## Computed maximum shift of a host atom, defect formation energy and outward shift of the neighbours for point defects in crystals that contain phosphorus

For 11 point defects in crystals that contain phosphorus, the maximum shift of a host atom, defect formation energy and outward shift of the neighbours were calculated with PBEsol using GPAW, and the results are given in the table.

```
crystal    crystal structure                                             defect  max. shift of a host atom (Å)  defect formation energy (eV)  mean outward shift of neighbours (Å)
TaNb3P4                   Cm         Nb vacancy (site 1 of 3), cell of 23 atoms                          0.079                         4.880                                −0.044
Al2AsP                   R3m                        P vacancy, cell of 27 atoms                          0.583                         4.230                                −0.198
GeP3                    R-3m                 Ge-on-P antisite, cell of 32 atoms                          0.078                         0.268                                 0.061
AlInP2                 P-4m2                        P vacancy, cell of 31 atoms                          0.484                         3.307                                −0.202
Hf3Si3P8                  C2   P-on-Si antisite (4-fold site), cell of 28 atoms                          0.119                         0.424                                −0.070
AlInAsP                 P3m1                        P vacancy, cell of 35 atoms                          1.044                         3.147                                −0.190
AlIn4As4P                 Cm  Al-on-In antisite (site 4 of 4), cell of 30 atoms                          0.138                        −0.447                                −0.135
BP               zinc blende                        P vacancy, cell of 31 atoms                          0.120                         5.067                                 0.120
AlBP2                    R3m                        B vacancy, cell of 27 atoms                          1.731                         0.770                                −0.299
ZnGeP2                 I-42d                        P vacancy, cell of 31 atoms                          0.382                         2.120                                 0.030
Nb2AsP                    Cm         Nb vacancy (site 4 of 4), cell of 23 atoms                          0.145                         4.178                                −0.054
```

An inverse relation between outward shift of the neighbours and maximum shift of a host atom is seen: the crystals with a larger outward shift of the neighbours mostly show a smaller maximum shift of a host atom. Counter to the trend, the P vacancy in ZnGeP2 shows a maximum shift of a host atom of 0.382 Å, which is larger than the 0.119 Å found for the P-on-Si antisite in Hf3Si3P8, even though the P vacancy in ZnGeP2 has the larger outward shift of the neighbours (0.030 Å against −0.070 Å). Likewise, the outward shift of the neighbours of the P vacancy in AlInAsP is larger than that of the P vacancy in AlInP2 (−0.190 Å compared with −0.202 Å), whereas its maximum shift of a host atom is larger (1.044 Å against 0.484 Å). The defect energies are stated for neutral defects, with atoms exchanged with the pure elements.